Listed are 13 point defects in crystals that contain molybdenum with their distance to the site's neighbours and change in volume per atom, each calculated with MACE-MPA-0 in MACE 0.3.16.

| crystal | crystal structure | defect | mean distance to neighbours (Å) | change in volume (%) |
|---|---|---|---|---|
| TaWMo2Si8 | Pmmm | 12.5% In | 2.7635 | 4.842 |
| TiMo3N4 | P-6m2 | Sb-doped, cell of 32 atoms | 2.3366 | 2.337 |
| WMo2C3 | P-6m2 | 25% Nb | 2.2809 | 2.281 |
| WMo2 | CdI2 type | 25% Nb, +1.2% biaxial strain in the (0001) plane | 2.7637 | 0.833 |
| W4Mo3N7 | P-6m2 | 16.7% Nb | 2.2492 | 0.779 |
| W3MoSi8 | P2/m | Nb-doped, cell of 24 atoms | 2.6380 | 0.774 |
| MoF3 | R-3c | W-doped, cell of 32 atoms | 2.1256 | 0.333 |
| Al10WMo | P312 | Ga-doped, cell of 36 atoms | 2.7792 | 0.095 |
| MoSiGe | I4mm | 20% W | 2.6797 | -0.064 |
| Nb3Al2Mo3C4 | P-3m1 | 16.7% Ti | 2.1804 | -0.110 |
| Cu2RhMo | P-6m2 | 11.1% Mn | 2.6733 | -0.306 |
| IrMo3 | Pm-3n | Co-doped, cell of 32 atoms | 2.7340 | -0.407 |
| TaMo4 | I4/m | Ti-doped, cell of 25 atoms | 2.7634 | -0.479 |

At the extremes of distance to the site's neighbours stand Ga-doped Al10WMo with 2.7792 Å and W-doped MoF3 with 2.1256 Å. No evident pattern links the change in volume per atom to the distance to the site's neighbours among these crystals.